Films with (100) faces: band gap and surface energy

The table lists the band gap and surface energy of 10 films with (100) faces, calculated with PBEsol in Quantum ESPRESSO.

| crystal | crystal structure | film | band gap (eV) | surface energy (J/m²) |
|---|---|---|---|---|
| Y2AlSi2(100) | Immm | 8.1 Å | 0.00 | 1.575 |
| Fe2Co5(100) | C2/m | 4.1 Å | 0.00 | 2.699 |
| RhTe2(100) | Pnnm | 5.4 Å | 0.00 | 1.116 |
| CdAg3(100) | Pnnm | 5.0 Å | 0.00 | 0.929 |
| CoNiCu(100) | C2/m | 6.1 Å | 0.00 | 2.630 |
| Al3As2P(100) | I-4m2 | 6.0 Å | 0.24 | 0.919 |
| Nb2O5(100) | Pmmn | 9.5 Å | 2.01 | 0.781 |
| SnSiO4(100) | P-42_1m | 4.5 Å | 2.64 | 0.539 |
| Mg4CdS5(100) | I-4m2 | 4.0 Å | 2.90 | 0.511 |
| AlGaO3(100) | C2/m | 5.9 Å | 3.21 | 0.539 |

Crystals that contain oxygen, 3 in number, average a band gap of 2.62 eV. The rest average 0.45 eV. Where the surface energy is higher, the band gap is usually smaller. AlGaO3(100) and Mg4CdS5(100) run against this tendency: AlGaO3(100) has the higher surface energy (0.539 J/m² against 0.511 J/m²), yet its band gap is larger (3.21 eV against 2.90 eV).